This table collects density of states near the Fermi level and maximum atomic spin moment for 11 crystals that contain lead, each calculated with r2SCAN in VASP. The crystal structures were relaxed beforehand with PBE.

```
crystal    structure  DOS within 0.2 eV of the Fermi level (states/eV per atom)  max. spin moment of an atom (μB)
TaRuPb2O6      Fm-3m                                                        0.3                              0.80
Ru6GePb        P-6m2                                                        0.9                              0.86
Ru4SiPb        P-6m2                                                        1.1                              1.24
CaTiBePb2     P4/nmm                                                        0.3                              1.37
YCoPb5        P4/mmm                                                        0.5                              1.58
ZnCo4Pb        P-6m2                                                        0.9                              1.95
Cr2CoPb      Heusler                                                        0.5                              3.40
FePbO2        P4/mmm                                                        0.3                              3.40
BaFe2PbO6     P4/mmm                                                        0.1                              3.42
CrPb       NiAs type                                                        0.6                              3.66
Mn2HgPb       P4/mmm                                                        0.5                              4.17
```

The maximum atomic spin moment is largest for Mn2HgPb and smallest for TaRuPb2O6, at 4.17 μB and 0.80 μB respectively. Maximum atomic spin moment does not follow density of states near the Fermi level in any clear way here. The 3 crystals that contain ruthenium have a mean maximum atomic spin moment of 0.97 μB, the others one of 2.87 μB.